**Mean nearest-neighbour distance and density of states near the Fermi level of crystals that contain aluminium**

The table lists the mean nearest-neighbour distance and density of states near the Fermi level of 10 crystals that contain aluminium, calculated with PBEsol in VASP 6.6.1. Calculations of this kind do not show whether all of these crystals can be made. Some of them exist only on paper.

| crystal | structure | mean nearest-neighbour distance (Å) | DOS within 0.2 eV of the Fermi level (states/eV per atom) |
|---|---|---|---|
| AlGaInSb3 | I4mm | 2.7376 | 0.48 |
| Al3CoCu2 | Fmm2 | 2.4259 | 0.49 |
| Zn2AlAg2As | P4mm | 2.6355 | 0.26 |
| Al5In2 | I4/mmm | 2.8827 | 0.39 |
| Al3Mo2 | Fmmm | 2.6643 | 0.43 |
| Ti3Al4 | C2/m | 2.7046 | 0.74 |
| Hf4AlInC2 | P-6m2 | 2.4466 | 0.26 |
| MnAl2 | P4/mmm | 2.4837 | 0.55 |
| AlIn3Sb3P | P3m1 | 2.6669 | 0.05 |
| Al2CoPt3 | P4mm | 2.5332 | 0.70 |

Within this set of crystals, the density of states near the Fermi level cannot be inferred from the mean nearest-neighbour distance, since no clear connection between the two is present.